**Computed minimum direct gap and electron affinity for films with (11-20) faces that contain oxygen**

What we had here were 7 films with (11-20) faces that contain oxygen, and for each of them we calculated the minimum direct gap and electron affinity with LDA, using GPAW. All the crystal structures had been relaxed beforehand with PBEsol, and those were the structures the calculations used.

```
crystal           crystal structure   film  minimum direct gap (eV)  electron affinity (eV)
CdO(11-20)                 wurtzite  7.3 Å                    0.710                   5.649
Li2NbBiO6(11-20)                R-3  5.2 Å                    1.136                   5.883
LiInO2(11-20)                  R-3m  4.8 Å                    1.347                   4.281
MgZnO2(11-20)                  P3m1  4.9 Å                    2.183                   3.904
MgO(11-20)                 wurtzite  9.9 Å                    3.122                   2.893
MgBeO2(11-20)                  P3m1  4.5 Å                    3.235                   2.545
Al2O3(11-20)                    R-3  9.6 Å                    3.624                   4.064
```

- Of all the crystals, Al2O3(11-20) had the largest minimum direct gap, 3.624 eV, and CdO(11-20) had the smallest minimum direct gap, 0.710 eV.
- We saw minimum direct gap run against electron affinity in the main, so that a larger electron affinity usually went with a smaller minimum direct gap.
- Take Al2O3(11-20) and MgO(11-20). Al2O3(11-20) had a larger electron affinity (4.064 eV vs. 2.893 eV) but a larger minimum direct gap (3.624 eV vs. 3.122 eV), which went against the trend.
- We grouped together the 3 crystals that contain magnesium. Their minimum direct gap averaged 2.847 eV, while the other crystals averaged 1.704 eV.